**Calculated distance to the site's neighbours and change in volume per atom of point defects in crystals that contain sulfur**

The table below lists the distance to the site's neighbours and change in volume per atom of 11 point defects in crystals that contain sulfur. All values were calculated with r2SCAN+D3(BJ)-ATM in the unnamed code.

| crystal | crystal structure | defect | mean distance to neighbours (Å) | change in volume (%) |
|---|---|---|---|---|
| CuSbS2 | Pnma | 25% Ti | 2.3840 | 1.230 |
| In4SeS3 | Pm | N-doped, cell of 32 atoms | 2.1242 | -4.542 |
| ZnCdHgS3 | Cm | Cl-doped, cell of 36 atoms | 2.7721 | 1.715 |
| ZrSn2SeS5 | P3m1 | As-doped, cell of 36 atoms | 2.7123 | -0.044 |
| Zn3Cd2Te2S3 | R3m | Cl-doped, cell of 40 atoms | 2.6609 | -0.108 |
| In5AgSe4S4 | P-42m | Al-doped, cell of 28 atoms | 2.3510 | -1.657 |
| ZrHf3Se3S5 | Cm | V-doped, cell of 24 atoms | 2.4895 | -2.123 |
| BiAs2S4 | P1 | Ge-doped, cell of 28 atoms | 2.4676 | -0.696 |
| WMo3S8 | Pmm2 | P-doped, cell of 24 atoms | 2.4097 | -1.022 |
| Nb3S4 | P6_3/m | Te-doped, cell of 28 atoms | 2.7709 | 3.644 |
| ZrMoS4 | P-6m2 | Cl-doped, −1.6% biaxial strain in the (0001) plane, cell of 24 atoms | 2.6071 | 0.347 |

The distance to the site's neighbours ranges from 2.1242 Å for N-doped In4SeS3 to 2.7721 Å for Cl-doped ZnCdHgS3. Where the distance to the site's neighbours is larger, the change in volume per atom is mostly larger too. The tendency does not hold for Cl-doped Zn3Cd2Te2S3 and CuSbS2 with 25% Ti: Cl-doped Zn3Cd2Te2S3 has the larger distance to the site's neighbours, 2.6609 Å against 2.3840 Å, but a smaller change in volume per atom, -0.108 % against 1.230 %.